Here are defect formation energy and gap between filled and empty levels for 7 point defects in crystals that contain aluminium. All values come from r2SCAN calculations run in VASP 6.6.1.

```json
[
  {"crystal": "Al5Ga2InAs2P6", "crystal structure": "P1", "defect": "Cu interstitial, cell of 33 atoms", "defect formation energy (eV)": 2.05, "gap between filled and empty levels (eV)": 0.000},
  {"crystal": "Al4PN3", "crystal structure": "P-43m", "defect": "N-on-P antisite, cell of 64 atoms", "defect formation energy (eV)": -3.57, "gap between filled and empty levels (eV)": 0.394},
  {"crystal": "Al4AsP3", "crystal structure": "Cm", "defect": "As interstitial, cell of 49 atoms", "defect formation energy (eV)": 3.95, "gap between filled and empty levels (eV)": 0.000},
  {"crystal": "Al3SbAs2", "crystal structure": "P3m1", "defect": "As-on-Sb antisite, cell of 54 atoms", "defect formation energy (eV)": -0.94, "gap between filled and empty levels (eV)": 1.165},
  {"crystal": "Al2In5P5N2", "crystal structure": "Imm2", "defect": "P-on-N antisite (next to 2 Al and 2 In), cell of 28 atoms", "defect formation energy (eV)": -0.65, "gap between filled and empty levels (eV)": 0.505},
  {"crystal": "Al3Ga2P5", "crystal structure": "Cm", "defect": "P vacancy (site 1 of 5), cell of 29 atoms", "defect formation energy (eV)": 4.33, "gap between filled and empty levels (eV)": 0.000},
  {"crystal": "Al2In3As5", "crystal structure": "R3m", "defect": "In-on-Al antisite (site 1 of 2), cell of 40 atoms", "defect formation energy (eV)": 0.34, "gap between filled and empty levels (eV)": 0.711}
]
```

On the whole, crystals with a larger gap between filled and empty levels have a lower defect formation energy, though not every pair follows this. Compare the In-on-Al antisite in Al2In3As5 with the N-on-P antisite in Al4PN3: gap between filled and empty levels is 0.711 eV and 0.394 eV, defect formation energy is 0.34 eV and -3.57 eV. So the In-on-Al antisite in Al2In3As5 has the larger gap between filled and empty levels but the higher defect formation energy. The defect energies listed are for neutral defects, with the pure elements as the source and sink of atoms.